**Crystals that contain selenium: density of states near the Fermi level, degree of spin polarisation near the Fermi level and maximum atomic spin moment**

The following density of states near the Fermi level, degree of spin polarisation near the Fermi level and maximum atomic spin moment of 7 crystals that contain selenium come from calculations I ran in VASP with optB88-vdW. The geometries come from a prior relaxation with PBE+D3(BJ). Unlike the other columns, the mean atomic mass is fixed by the formula.

```
crystal         DOS within 0.2 eV of the Fermi level (states/eV per atom)  degree of spin polarisation (%)  mean atomic mass (u)  max. spin moment of an atom (μB)
VSnSe4 (P2/m)                                                       0.572                            42.16                 80.92                              0.82
VBiSe4 (P-6m2)                                                      0.571                            15.42                 95.97                              1.00
VPtTe2Se2 (Cm)                                                      0.475                            37.29                109.86                              1.01
VSbSe4 (P-6m2)                                                      0.445                            24.76                 81.43                              0.96
VAsSe4 (P-6m2)                                                      0.373                            26.37                 73.62                              0.94
VPSe4 (P-6m2)                                                       0.350                            18.31                 66.30                              0.90
VWSeS3 (P3m1)                                                       0.262                            31.36                 68.32                              0.75
```

The maximum atomic spin moment is largest for VPtTe2Se2 and smallest for VWSeS3. Crystals with a larger maximum atomic spin moment mostly have a higher mean atomic mass as well. The tendency does not hold for VAsSe4 and VSnSe4. Although VAsSe4 has the larger maximum atomic spin moment, 0.94 μB compared with 0.82 μB, its mean atomic mass of 73.62 u is lower than the 80.92 u of VSnSe4.